## Density, maximum zone-centre phonon frequency without LO shift, bulk modulus and volume per atom across crystals of space group R3m

This entry collects density, maximum zone-centre phonon frequency without LO shift, bulk modulus and volume per atom of 12 crystals of space group R3m. We calculated everything with PBEsol, using the unnamed plane-wave code.

```
crystal      density (g/cm³)  max. phonon at Γ, no LO shift (cm⁻¹)  bulk modulus (GPa)  volume per atom (Å³)
VWN                    12.41                                644.83               315.7                  11.1
HfVMoC2                 9.83                                673.83               239.5                  11.8
Ti2SiN                  4.76                                596.41               194.6                  12.0
Al2GaIn2N5              5.58                                785.54               165.4                  12.6
HfTiC                   9.18                                616.03               142.7                  14.4
AlInSbN                 5.41                                664.20                70.7                  21.3
Ga3In2As2P3             4.88                                360.83                69.1                  23.2
Al4SbAs2P               3.60                                430.97                68.9                  23.7
Mg2Zn3TeSe4             4.57                                334.10                52.8                  25.0
Ca2ClF3                 2.89                                373.57                50.9                  16.5
ZnHgTeSe                6.94                                206.57                50.9                  28.3
AgInTe2                 5.99                                178.95                42.7                  33.1
```

Al2GaIn2N5 comes out with the highest maximum zone-centre phonon frequency without LO shift, 785.54 cm⁻¹. The lowest maximum zone-centre phonon frequency without LO shift belongs to AgInTe2, at 178.95 cm⁻¹. Maximum zone-centre phonon frequency without LO shift and bulk modulus tend to go up together here: where the maximum zone-centre phonon frequency without LO shift is higher, the bulk modulus is mostly higher as well. Not every pair follows it. For Al2GaIn2N5 the maximum zone-centre phonon frequency without LO shift is 785.54 cm⁻¹ and for VWN it is 644.83 cm⁻¹, but the bulk modulus of Al2GaIn2N5 (165.4 GPa) is lower than that of VWN (315.7 GPa). AlInSbN also goes against the trend when compared with Ti2SiN. It has the higher maximum zone-centre phonon frequency without LO shift, 664.20 cm⁻¹ to 596.41 cm⁻¹, and still its bulk modulus of 70.7 GPa is lower than the 194.6 GPa found for Ti2SiN. If we group the 3 crystals that contain tellurium on their own, their maximum zone-centre phonon frequency without LO shift averages 239.87 cm⁻¹. The others average 571.80 cm⁻¹. A close match in maximum zone-centre phonon frequency without LO shift doesn't mean a close bulk modulus. Compare HfVMoC2 (673.83 cm⁻¹, 239.5 GPa) with AlInSbN (664.20 cm⁻¹, 70.7 GPa).